The following table contains calculated elastic constant C44, density, minimum optical phonon frequency and elastic constant C33 for 11 crystals that contain copper. The calculations used SevenNet-0 as implemented in SevenNet 0.13.0.

| crystal | C44 (GPa) | density (g/cm³) | min. optical phonon at Γ (cm⁻¹) | C33 (GPa) |
|---|---|---|---|---|
| Ba2CuS3 (P-6) | 4 | 3.381 | 46.74 | 37.81 |
| LiCuSi (P-62m) | 35 | 3.943 | 84.92 | 99.13 |
| GaCuS2 (P3m1) | 22 | 4.226 | 65.17 | 124.17 |
| ZnCuSe2 (R3m) | 10 | 5.324 | 49.13 | 85.71 |
| GaCuO2 (R3m) | 17 | 5.579 | 65.98 | 134.48 |
| Al5Ni3CuRu (P4mm) | 46 | 6.213 | 54.46 | 167.18 |
| Zr2Cu3Ag (P3m1) | 32 | 7.653 | 45.07 | 193.16 |
| Fe8Ni3Cu (P-3m1) | 25 | 8.174 | 21.74 | 153.57 |
| Co2CuAg (P-6m2) | 33 | 9.109 | 52.96 | 232.13 |
| ThCu2H2 (P6/mmm) | 30 | 9.692 | 39.72 | 159.04 |
| Hf2CoCu (P4/mmm) | 23 | 12.313 | -34.59 | 163.67 |

The table shows a tendency for the density and the minimum optical phonon frequency to vary in opposite directions. Although GaCuO2 has a higher density than Ba2CuS3 (5.579 g/cm³ and 3.381 g/cm³), its minimum optical phonon frequency of 65.98 cm⁻¹ is higher than the 46.74 cm⁻¹ of Ba2CuS3. Another exception concerns Al5Ni3CuRu and ZnCuSe2. The density of Al5Ni3CuRu, 6.213 g/cm³, is higher than that of ZnCuSe2, 5.324 g/cm³, yet the minimum optical phonon frequency of Al5Ni3CuRu, 54.46 cm⁻¹, is higher than that of ZnCuSe2, 49.13 cm⁻¹. The minimum optical phonon frequency is highest for LiCuSi, at 84.92 cm⁻¹, and lowest for Hf2CoCu, at -34.59 cm⁻¹. Imaginary phonon frequencies are listed in the table as negative numbers. Their presence shows that the structure, as given, is not stable.